## Calculated minimum direct gaps for crystals that contain strontium

Listed below are the minimum direct gaps of 19 crystals that contain strontium, as calculated with HSE06 in VASP 6.6.1. The crystal structures had been relaxed with PBEsol before these calculations. Keep in mind that the mean atomic mass comes from the chemical formula, not from the calculations.

```
crystal                minimum direct gap (eV)  mean atomic mass (u)
SrPbF4 (P4/mmm)                          6.462                  61.8
SrHF (half-Heusler)                      6.043                  35.9
SrHfO3 (R3m)                             5.725                  62.8
SrPb2P2O8 (R-3m)                         5.494                  53.2
Ba2SrZr3O9 (Pmm2)                        5.105                  52.0
BaSr2TiWO8 (R3m)                         4.936                  51.7
SrSc2ZrO6 (P2_1/c)                       4.499                  36.5
Sr2HfTiO6 (Fm-3m)                        4.096                  49.8
SrS (rock salt)                          3.918                  59.8
SrCaTi2O6 (Amm2)                         3.895                  31.9
Sr2CaTi3O9 (P4/mmm)                      3.752                  33.5
SrCeO3 (P3m1)                            3.710                  55.1
BaSrTiSnO6 (P4mm)                        3.622                  48.8
BaSrHfPbO6 (P4_2/mmc)                    3.252                  70.7
Sr2IN (R-3m)                             2.898                  79.0
SrMnO3 (I4/mcm)                          1.819                  38.1
Sr2TiBr2N2 (I4/mmm)                      1.377                  58.7
Sr6TeCN2 (P4/mmm)                        0.643                  69.3
SrMg2CO (P3m1)                           0.228                  32.8
```

SrPbF4 has the largest minimum direct gap of all entries (6.462 eV), while SrMg2CO has the smallest (0.228 eV). In this table, the minimum direct gap and the mean atomic mass show no clear relation. A similar minimum direct gap does not guarantee a similar mean atomic mass. Sr2CaTi3O9 and SrCeO3 have 3.752 eV and 3.710 eV, but 33.5 u and 55.1 u. The mean minimum direct gap is 1.639 eV for the 3 crystals that contain nitrogen and 4.160 eV for all others.